# Computed substitution energy and distance to the site's neighbours of phosphorus-doped crystals

This table lists substitution energy and distance to the site's neighbours for 17 phosphorus-doped crystals. All values were calculated with MACE-MPA-0 in MACE 0.3.16.

<table>
<tr><th>crystal</th><th>crystal structure</th><th>defect</th><th>substitution energy (eV)</th><th>mean distance to neighbours (Å)</th></tr>
<tr><td>HfSO</td><td>P2_13</td><td>P-doped, cell of 24 atoms</td><td>2.30</td><td>2.94</td></tr>
<tr><td>LiScS2</td><td>R-3m</td><td>P-doped, cell of 28 atoms</td><td>2.33</td><td>2.59</td></tr>
<tr><td>Ti2GaAs3</td><td>P-6m2</td><td>P-doped, cell of 24 atoms</td><td>-0.32</td><td>2.55</td></tr>
<tr><td>Hf3Te2Se2S2</td><td>–</td><td>P-doped, sheet, cell of 27 atoms</td><td>0.57</td><td>2.52</td></tr>
<tr><td>LaSc2RuO6</td><td>R3</td><td>P-doped, cell of 40 atoms</td><td>3.96</td><td>2.46</td></tr>
<tr><td>Zr2Hf2NbN5</td><td>R3m</td><td>P-doped, cell of 40 atoms</td><td>1.86</td><td>2.42</td></tr>
<tr><td>TaN</td><td>WC type</td><td>P-doped, cell of 36 atoms</td><td>2.95</td><td>2.36</td></tr>
<tr><td>TaNbCN</td><td>P3m1</td><td>P-doped, cell of 36 atoms</td><td>1.24</td><td>2.36</td></tr>
<tr><td>Si4Ge3C</td><td>P-43m</td><td>P-doped, cell of 32 atoms</td><td>-0.77</td><td>2.35</td></tr>
<tr><td>TiO2</td><td>P4_2/mnm</td><td>P-doped, cell of 24 atoms</td><td>7.02</td><td>2.33</td></tr>
<tr><td>CuAsS</td><td>Pnma</td><td>P-doped, cell of 48 atoms</td><td>-0.01</td><td>2.32</td></tr>
<tr><td>GeSe2</td><td>I-42d</td><td>P-doped, cell of 24 atoms</td><td>1.35</td><td>2.30</td></tr>
<tr><td>BaSrTi2O6</td><td>Pmm2</td><td>P-doped, cell of 30 atoms</td><td>7.25</td><td>2.29</td></tr>
<tr><td>Si2N2O</td><td>Cmc2_1</td><td>P-doped, cell of 30 atoms</td><td>6.32</td><td>2.15</td></tr>
<tr><td>BeSe</td><td>zinc blende</td><td>P-doped, cell of 54 atoms</td><td>1.33</td><td>2.10</td></tr>
<tr><td>SrHfB2C2</td><td>P-3m1</td><td>P-doped, cell of 24 atoms</td><td>0.02</td><td>1.94</td></tr>
<tr><td>MoSiC2</td><td>P-4m2</td><td>P-doped, cell of 32 atoms</td><td>-0.21</td><td>1.83</td></tr>
</table>

The substitution energy ranges from -0.77 eV for P-doped Si4Ge3C to 7.25 eV for P-doped BaSrTi2O6. Sorting by distance to the site's neighbours gives no clear order in substitution energy. P-doped TiO2 and P-doped CuAsS have nearly the same distance to the site's neighbours, 2.33 Å and 2.32 Å. Their substitution energies differ clearly, at 7.02 eV and -0.01 eV.